Results for crystals that contain sulfur: formation energy, density, density of states near the Fermi level and volume per atom

The table lists the formation energy, density, density of states near the Fermi level and volume per atom of 9 crystals that contain sulfur, calculated with PBEsol in Quantum ESPRESSO.

```
crystal   structure  formation energy (eV/atom)  density (g/cm³)  DOS within 0.2 eV of the Fermi level (states/eV per atom)  volume per atom (Å³)
Au3AsS4       I-42m                      0.1026              7.6                                                      0.371                  21.7
Hg2TeS          R3m                     -0.1091              7.8                                                      0.088                  30.0
PbS        P4_2/mmc                     -0.1304              6.5                                                      0.635                  30.7
Pd4S        P-42_1c                     -0.2317             10.5                                                      0.509                  14.5
Al2TeS       P4/mmm                     -0.2938              4.2                                                      0.352                  21.0
Cu4SeSO2         P2                     -0.3105              5.8                                                      0.431                  14.2
VS2          rutile                     -0.8473              3.8                                                      0.771                  16.7
VS        NiAs type                     -1.0606              5.4                                                      0.715                  12.8
Ti5Se3S          Cm                     -1.2127              5.5                                                      0.722                  17.1
```

In most cases, the formation energy is lower where the density of states near the Fermi level is higher. PbS departs from this trend: its density of states near the Fermi level of 0.635 states/eV per atom exceeds the 0.352 states/eV per atom of Al2TeS, yet its formation energy of -0.1304 eV/atom is higher than the -0.2938 eV/atom of Al2TeS. At the extremes of density of states near the Fermi level lie VS2, with 0.771 states/eV per atom, and Hg2TeS, with 0.088 states/eV per atom.